Using MACE at the MACE-MPA-0 level, we obtain the shear modulus, formation energy and elastic constant C12 of 11 crystals of space group P4/nmm, listed in the table.

```
crystal	shear modulus (GPa)	formation energy (eV/atom)	C12 (GPa)
NaGaSi	17.24	-0.0350	16
CaGa2CdPd	16.34	-0.5263	38
SmZnSi	45.11	-0.5465	46
TaPO5	68.68	-2.7568	53
NbPO5	53.59	-2.5991	70
CuSnO2	20.44	-1.0062	86
TaSiP	93.53	-0.5724	102
CrFeAs	51.49	-0.0566	116
TiNiSi	73.48	-0.7981	120
HfTiC2	189.82	-0.8935	133
TaNbN	73.99	-0.7447	268
```

The largest value of the elastic constant C12 belongs to TaNbN (268 GPa) and the smallest to NaGaSi (16 GPa). Crystals with a higher elastic constant C12 mostly have a higher shear modulus as well. A comparison of CuSnO2 and TaPO5 runs against this tendency. CuSnO2 has the higher elastic constant C12 of the two (86 GPa against 53 GPa), while its shear modulus (20.44 GPa) is lower than that of TaPO5 (68.68 GPa). Grouping the 3 crystals that contain tantalum gives a mean elastic constant C12 of 141 GPa. Outside this group the mean is 78 GPa.